## Point defects in crystals that contain oxygen, calculated maximum atomic spin moment and gap between filled and empty levels

6 point defects in crystals that contain oxygen. Columns: maximum atomic spin moment and gap between filled and empty levels. Values calculated with vdW-DF-cx, run in SIESTA. Crystal structures were relaxed with r2SCAN before these calculations.

```
crystal,crystal structure,defect,max. spin moment of an atom (μB),gap between filled and empty levels (eV)
Si3GeO8,Immm,"Fe-doped, cell of 36 atoms",1.5,0.44
In2O3,R-3c,25% Li,0.4,0.00
SnSiO4,P2_1,"Ga-doped, cell of 24 atoms",0.5,0.18
LaYAl2O6,Imm2,"Y vacancy, cell of 39 atoms",0.4,0.00
Ta2O5,Cmmm,"C-doped, cell of 28 atoms",1.4,0.54
Mg3ZnO4,Cmmm,"Zn vacancy, cell of 31 atoms",0.2,0.00
```

Where the gap between filled and empty levels is larger, the maximum atomic spin moment is mostly larger too. C-doped Ta2O5 and Fe-doped Si3GeO8 go against the trend. Gap between filled and empty levels: 0.54 eV and 0.44 eV. Maximum atomic spin moment: 1.4 μB and 1.5 μB, so the maximum atomic spin moment of C-doped Ta2O5 is smaller.